PBE calculations in CP2K gave the mean nearest-neighbour distance, density and density of states near the Fermi level listed here for 10 crystals of space group Pm-3m that contain boron.

| crystal | mean nearest-neighbour distance (Å) | density (g/cm³) | DOS within 0.2 eV of the Fermi level (states/eV per atom) |
|---|---|---|---|
| LuRh3B | 2.2639 | 11.231 | 0.704 |
| LaRh3B | 2.3282 | 9.573 | 0.761 |
| YRh3B | 2.2799 | 9.082 | 0.737 |
| ScRh3B | 2.2351 | 8.603 | 0.676 |
| ZnNi3B | 2.0702 | 7.493 | 0.727 |
| LuB6 | 1.8150 | 5.874 | 0.118 |
| Sc3TlB | 2.5398 | 5.631 | 0.886 |
| La3AlB | 2.8834 | 4.996 | 0.970 |
| LaB6 | 1.8644 | 4.697 | 0.120 |
| YB6 | 1.8277 | 3.711 | 0.121 |

The largest mean nearest-neighbour distance belongs to La3AlB (2.8834 Å), the smallest to LuB6 (1.8150 Å). Where the mean nearest-neighbour distance is larger, the density of states near the Fermi level tends to be higher too. Compare LuRh3B and ZnNi3B: the mean nearest-neighbour distance is 2.2639 Å against 2.0702 Å, so larger for LuRh3B, but the density of states near the Fermi level of LuRh3B, 0.704 states/eV per atom, is lower than the 0.727 states/eV per atom of ZnNi3B. In the series ScRh3B 2.2351 Å, YRh3B 2.2799 Å, LaRh3B 2.3282 Å, one element moves down its group and the mean nearest-neighbour distance rises at each step.